### Calculated defect formation energy, maximum shift of a host atom and outward shift of the neighbours of point defects in crystals that contain selenium

The defect formation energy, maximum shift of a host atom and outward shift of the neighbours of 11 point defects in crystals that contain selenium were obtained from PBEsol calculations performed with GPAW and are collected in the table.

| crystal | crystal structure | defect | defect formation energy (eV) | max. shift of a host atom (Å) | mean outward shift of neighbours (Å) |
|---|---|---|---|---|---|
| Pb2SeS | R-3m | Se-on-S antisite, cell of 28 atoms | 0.1 | 0.06 | 0.057 |
| Sn2Pb2SeS3 | Cm | S-on-Se antisite, cell of 32 atoms | -0.1 | 0.07 | -0.058 |
| Pb2TeSe | C2/m | Pb-on-Te antisite (site 2 of 2), cell of 24 atoms | 2.1 | 0.07 | -0.051 |
| PbBi2Se4 | – | Se vacancy (3-fold site), sheet, cell of 27 atoms | 1.6 | 0.09 | -0.053 |
| NaBiSe2 | R3m | Se-on-Bi antisite, cell of 32 atoms | 1.7 | 0.14 | -0.073 |
| AlGaAg2Se4 | I-4 | Ag vacancy (site 2 of 2), cell of 31 atoms | 0.8 | 0.22 | -0.196 |
| FeSe2 | Pnnm | Se-on-Fe antisite, cell of 24 atoms | 5.1 | 0.23 | 0.209 |
| LaTlSe2 | R-3m | La vacancy, cell of 27 atoms | 7.3 | 0.29 | 0.285 |
| CdHgTeSe | Pmm2 | Te-on-Hg antisite, cell of 32 atoms | 1.9 | 0.46 | 0.079 |
| SrLa2Se2S2 | Cc | La vacancy (site 2 of 2), cell of 27 atoms | 7.0 | 0.60 | 0.186 |
| Cd2TeSe | P-4m2 | Te vacancy, +2% biaxial strain in the (001) plane, cell of 31 atoms | 2.5 | 0.86 | -0.131 |

The largest maximum shift of a host atom in the table is found for the Te vacancy in Cd2TeSe (0.86 Å), and the smallest for the Se-on-S antisite in Pb2SeS (0.06 Å). Crystals with a larger maximum shift of a host atom tend to have a higher defect formation energy as well. A departure from this tendency is seen for the Ag vacancy in AlGaAg2Se4 and the Pb-on-Te antisite in Pb2TeSe. Although the maximum shift of a host atom of the Ag vacancy in AlGaAg2Se4 (0.22 Å) is larger than that of the Pb-on-Te antisite in Pb2TeSe (0.07 Å), its defect formation energy is lower, at 0.8 eV against 2.1 eV. Averaged over the 4 crystals that contain lead, the maximum shift of a host atom is 0.07 Å. For the remaining crystals, the average is 0.40 Å.